### Maximum zone-centre phonon frequency without LO shift and mean nearest-neighbour distance for crystals of three elements

The table holds calculated maximum zone-centre phonon frequency without LO shift and mean nearest-neighbour distance. It covers 18 crystals of three elements. The method is PET-OMat-S, and the program is UPET.

<table>
<tr><th>crystal</th><th>structure</th><th>max. phonon at Γ, no LO shift (cm⁻¹)</th><th>mean nearest-neighbour distance (Å)</th></tr>
<tr><td>TlBiTe2</td><td>R-3m</td><td>108.2</td><td>3.25</td></tr>
<tr><td>CuHg2Sn</td><td>Heusler</td><td>75.1</td><td>3.08</td></tr>
<tr><td>Cs4Ge3S3</td><td>Fmm2</td><td>351.9</td><td>2.86</td></tr>
<tr><td>ZnAuAs</td><td>half-Heusler</td><td>88.7</td><td>2.70</td></tr>
<tr><td>Zr2Si3Sb</td><td>C2/m</td><td>377.6</td><td>2.61</td></tr>
<tr><td>Mn2SeS</td><td>R-3m</td><td>234.0</td><td>2.57</td></tr>
<tr><td>Mn3Co3Pt2</td><td>P4mm</td><td>252.3</td><td>2.55</td></tr>
<tr><td>NiCu3Ru</td><td>I4mm</td><td>258.1</td><td>2.52</td></tr>
<tr><td>Co6Cu5Ru3</td><td>P3m1</td><td>282.2</td><td>2.52</td></tr>
<tr><td>VFeSb</td><td>half-Heusler</td><td>276.1</td><td>2.51</td></tr>
<tr><td>Co10NiRh5</td><td>Pm</td><td>267.4</td><td>2.50</td></tr>
<tr><td>TiRuSi4</td><td>R-3m</td><td>379.0</td><td>2.48</td></tr>
<tr><td>FeCo6Pd</td><td>Pmm2</td><td>300.1</td><td>2.47</td></tr>
<tr><td>LiAgCl2</td><td>P3m1</td><td>316.0</td><td>2.44</td></tr>
<tr><td>CdZnS2</td><td>P-4m2</td><td>291.5</td><td>2.42</td></tr>
<tr><td>Sc2AsN</td><td>P3m1</td><td>514.8</td><td>2.24</td></tr>
<tr><td>WMo7N8</td><td>P3m1</td><td>604.4</td><td>2.17</td></tr>
<tr><td>Ge2SnN4</td><td>R3m</td><td>808.4</td><td>2.00</td></tr>
</table>

The maximum zone-centre phonon frequency without LO shift ranges from 75.1 cm⁻¹ for CuHg2Sn to 808.4 cm⁻¹ for Ge2SnN4. A larger mean nearest-neighbour distance tends to go with a lower maximum zone-centre phonon frequency without LO shift. Compare Cs4Ge3S3 with Co10NiRh5. The mean nearest-neighbour distance of Cs4Ge3S3, 2.86 Å, is larger than the 2.50 Å of Co10NiRh5. The maximum zone-centre phonon frequency without LO shift of Cs4Ge3S3, 351.9 cm⁻¹, is higher than the 267.4 cm⁻¹ of Co10NiRh5. This goes against the tendency.